### Results for crystals of space group P4/mmm: elastic constant C11, elastic constant C13 and formation energy

For 14 crystals of space group P4/mmm, the elastic constant C11, elastic constant C13 and formation energy were calculated with PBEsol in the unnamed plane-wave code and are given below.

```json
[
  {"crystal": "Nb5WMo4", "C11 (GPa)": 405.2, "C13 (GPa)": 148.87, "formation energy (eV/atom)": -0.11},
  {"crystal": "TiCdCo6C2", "C11 (GPa)": 453.5, "C13 (GPa)": 156.95, "formation energy (eV/atom)": -0.16},
  {"crystal": "LaSc2S4I", "C11 (GPa)": 89.0, "C13 (GPa)": 34.11, "formation energy (eV/atom)": -1.83},
  {"crystal": "Ca2TiFeO6", "C11 (GPa)": 331.3, "C13 (GPa)": 104.83, "formation energy (eV/atom)": -2.62},
  {"crystal": "ZrHf2NbN4", "C11 (GPa)": 500.7, "C13 (GPa)": 113.13, "formation energy (eV/atom)": -1.71},
  {"crystal": "TiNb2Al", "C11 (GPa)": 174.1, "C13 (GPa)": 113.02, "formation energy (eV/atom)": -0.12},
  {"crystal": "AuPdSn4", "C11 (GPa)": 97.8, "C13 (GPa)": 73.94, "formation energy (eV/atom)": -0.29},
  {"crystal": "LaMg7", "C11 (GPa)": 76.2, "C13 (GPa)": 29.47, "formation energy (eV/atom)": -0.03},
  {"crystal": "Mn6AlNiC2", "C11 (GPa)": 451.1, "C13 (GPa)": 75.48, "formation energy (eV/atom)": -0.08},
  {"crystal": "TaCo2Ir", "C11 (GPa)": 463.5, "C13 (GPa)": 202.06, "formation energy (eV/atom)": -0.42},
  {"crystal": "SrTi2GeO6", "C11 (GPa)": 335.4, "C13 (GPa)": 114.22, "formation energy (eV/atom)": -2.66},
  {"crystal": "Ba3Hf2SnO9", "C11 (GPa)": 321.5, "C13 (GPa)": 85.16, "formation energy (eV/atom)": -3.06},
  {"crystal": "GaNi5As", "C11 (GPa)": 280.5, "C13 (GPa)": 161.03, "formation energy (eV/atom)": -0.32},
  {"crystal": "NbW3", "C11 (GPa)": 453.2, "C13 (GPa)": 183.63, "formation energy (eV/atom)": -0.06}
]
```

Formation energy and elastic constant C11 show no consistent trend with respect to each other here. Averaged over the 3 crystals that contain oxygen, the formation energy is -2.78 eV/atom, against -0.47 eV/atom for the rest.